The table lists formation energies for 11 crystals that contain indium, calculated with PBE+D3(BJ) in VASP 6.6.1. The mean atomic mass depends only on the formula of a crystal and is therefore not part of the calculated results.

| crystal | structure | formation energy (eV/atom) | mean atomic mass (u) |
|---|---|---|---|
| InB3N4 | P-6m2 | 0.82 | 25 |
| InCuCl4 | C2/m | −0.90 | 53 |
| GaInBAs3 | P6_3mc | 0.24 | 70 |
| InB6Sb7 | Fmm2 | 0.89 | 74 |
| GaInSe2 | P3m1 | −0.49 | 86 |
| InCuI2Br2 | P2/m | −0.68 | 99 |
| In8Te4Se3S | P3m1 | −0.36 | 106 |
| In4Te4SeS | C2/m | −0.30 | 108 |
| ScInTe3 | Cm | −0.68 | 109 |
| InAg2Sn | P2/m | 0.02 | 112 |
| GaInBiI | P6_3mc | −0.11 | 130 |

Sorting the crystals by formation energy does not bring any clear order into their mean atomic masses. Of the crystals in the table, 3 contain boron. Their mean formation energy is 0.65 eV/atom, against −0.44 eV/atom for the others.